## Data on films that contain sulfur: ionisation energy and mean nearest-neighbour distance

The following data cover 11 films that contain sulfur. Their ionisation energy and mean nearest-neighbour distance were calculated with PBE, using VASP.

```
crystal	crystal structure	film	ionisation energy (eV)	mean nearest-neighbour distance (Å)
Ti2SO3(100)	–	9 Å, S at the surface	6.260	1.9706
TiSnS4(110)	Imma	5.1 Å	6.055	2.3656
Zn3SO2(100)	Imm2	5.2 Å	5.987	1.9868
AgPS3(110)	C2/m	17.0 Å	5.724	2.1444
NaYS2(11-20)	R-3m	4.0 Å	5.642	2.6150
Zn2SeS(10-10)	P6_3mc	10.3 Å	5.560	2.3365
Cd5Te2S3(100)	I-4m2	8.8 Å	5.317	2.6105
PdSbS(001)	P2_13	12.5 Å	4.806	2.5077
Pb5Se2S3(100)	Imm2	6.4 Å	4.576	2.6985
PbS(001)	rock salt	12.0 Å	4.503	2.7454
BaS(001)	rock salt	19.3 Å	4.239	3.1633
```

Crystals with a higher ionisation energy tend to have a smaller mean nearest-neighbour distance. The tendency does not hold for TiSnS4(110) and AgPS3(110). Here the crystal with the higher ionisation energy, TiSnS4(110) (6.055 eV against 5.724 eV), has the larger mean nearest-neighbour distance (2.3656 Å against 2.1444 Å). The mean nearest-neighbour distance ranges from 1.9706 Å for Ti2SO3(100) to 3.1633 Å for BaS(001).